# Debye temperature, Grüneisen parameter, volume per atom and Young's modulus across crystals of space group Pm-3m

Using VASP with PBEsol, we computed the Debye temperature, Grüneisen parameter, volume per atom and Young's modulus of 13 crystals of space group Pm-3m. The table summarizes the results.

| crystal | elastic Debye temperature (K) | Grüneisen parameter at 300 K | volume per atom (Å³) | Young's modulus (GPa) |
|---|---|---|---|---|
| SrCd3O4 | 385 | 2.330 | 14.0 | 147 |
| LaY3S4 | 353 | 1.839 | 21.5 | 117 |
| La3InN | 285 | 1.162 | 26.0 | 113 |
| Mg3PbS4 | 388 | 2.287 | 20.0 | 107 |
| SrCa3S4 | 420 | 1.492 | 23.6 | 97 |
| La3PbS4 | 275 | 1.778 | 24.8 | 95 |
| Li8SeS3 | 518 | 1.221 | 15.7 | 75 |
| Mg8GePb3 | 263 | 1.483 | 25.2 | 66 |
| Na4ICl3 | 245 | 2.072 | 25.1 | 32 |
| K8SeS3 | 226 | 1.329 | 33.9 | 25 |
| RbK3Cl4 | 214 | 1.619 | 31.8 | 24 |
| CsK3Cl4 | 194 | 1.753 | 33.9 | 22 |
| K4Br3Cl | 185 | 1.658 | 34.1 | 22 |

As the Young's modulus rises, the Debye temperature mostly rises too, though not in every case. LaY3S4 runs against this trend: its Young's modulus is higher than that of Li8SeS3 (117 GPa against 75 GPa), yet its Debye temperature, at 353 K, is lower than the 518 K of Li8SeS3. For the 4 crystals that contain potassium, the mean Young's modulus is 23 GPa, compared with 94 GPa for all other entries.